## Survey of distance to the site's neighbours, change in volume per atom and substitution energy across point defects in crystals that contain carbon

The table lists 9 point defects in crystals that contain carbon with their distance to the site's neighbours, change in volume per atom and substitution energy. All values were calculated with PET-OMat-S in UPET.

| crystal | crystal structure | defect | mean distance to neighbours (Å) | change in volume (%) | substitution energy (eV) |
|---|---|---|---|---|---|
| TiTa2NbC4 | R3m | Ag-doped, cell of 32 atoms | 2.32 | 1.63 | 6.67 |
| ZrTi2CN2 | I4mm | P-doped, cell of 30 atoms | 2.39 | 4.16 | 3.99 |
| Si5GeC6 | P3m1 | B-doped, cell of 48 atoms | 1.94 | 1.01 | 1.90 |
| Sc2C | CdI2 type | B-doped, cell of 27 atoms | 2.35 | 1.55 | 1.31 |
| WSiC2 | P3m1 | P-doped, −0.5% biaxial strain in the (0001) plane, cell of 32 atoms | 2.17 | 1.59 | 1.08 |
| Ti2CrCN2 | P-3m1 | S-doped, cell of 24 atoms | 2.34 | 3.96 | 0.79 |
| C | diamond | N-doped, +0.5% biaxial strain in the (111) plane, cell of 32 atoms | 1.56 | -0.15 | 0.77 |
| NbW2Mo2C5 | P3m1 | Ti-doped, cell of 40 atoms | 2.23 | -0.08 | 0.02 |
| Si4GeC3 | P-43m | H-doped, cell of 32 atoms | 2.21 | -0.10 | -0.88 |

The change in volume per atom reaches its maximum for P-doped ZrTi2CN2 and its minimum for N-doped C. The two values are 4.16 % and -0.15 %. The change in volume per atom and the distance to the site's neighbours tend to rise together. Where the change in volume per atom is larger, the distance to the site's neighbours is mostly larger too. Compare Ag-doped TiTa2NbC4 and B-doped Sc2C. The change in volume per atom of Ag-doped TiTa2NbC4 is larger, at 1.63 % against 1.55 %. Yet its distance to the site's neighbours is smaller: 2.32 Å against 2.35 Å.

We treat neutral defects only. The energies assume that atoms are exchanged with the pure elements.